Mean nearest-neighbour distance and minimum direct gap computed for films that contain oxygen

For 8 films that contain oxygen I have put together the mean nearest-neighbour distance and minimum direct gap below. None of these numbers are measured. They come from PBEsol calculations run in VASP.

```
crystal          crystal structure                     film  mean nearest-neighbour distance (Å)  minimum direct gap (eV)
BaWO4(110)                I4_1/amd                    5.7 Å                                1.923                      4.7
ScAlGa2O6(100)                   –  12 Å, Sc at the surface                                1.855                      3.5
Y2ScAlO6(11-20)              P-6m2                    5.3 Å                                1.961                      3.0
Mg4ZnO5(110)                  I4/m                   18.9 Å                                2.056                      2.9
Mg3ZnO4(11-20)                R-3m                    6.0 Å                                1.998                      1.4
LiInO2(11-20)                 R-3m                    4.8 Å                                2.009                      1.4
Bi2Se2O(100)                P4/nmm                    4.0 Å                                2.450                      1.0
Cd2SnO4(010)                  Pbam                   14.9 Å                                2.115                      0.5
```

Of the crystals in the table, Bi2Se2O(100) has the largest mean nearest-neighbour distance (2.450 Å) and ScAlGa2O6(100) the smallest mean nearest-neighbour distance (1.855 Å). There is a tendency for a larger mean nearest-neighbour distance to go with a smaller minimum direct gap. It is a tendency, not a strict rule. Compare Mg4ZnO5(110) with Mg3ZnO4(11-20): the mean nearest-neighbour distance is 2.056 Å for Mg4ZnO5(110) and 1.998 Å for Mg3ZnO4(11-20), so Mg4ZnO5(110) has the larger mean nearest-neighbour distance. Even so, its minimum direct gap of 2.9 eV is larger than the 1.4 eV of Mg3ZnO4(11-20).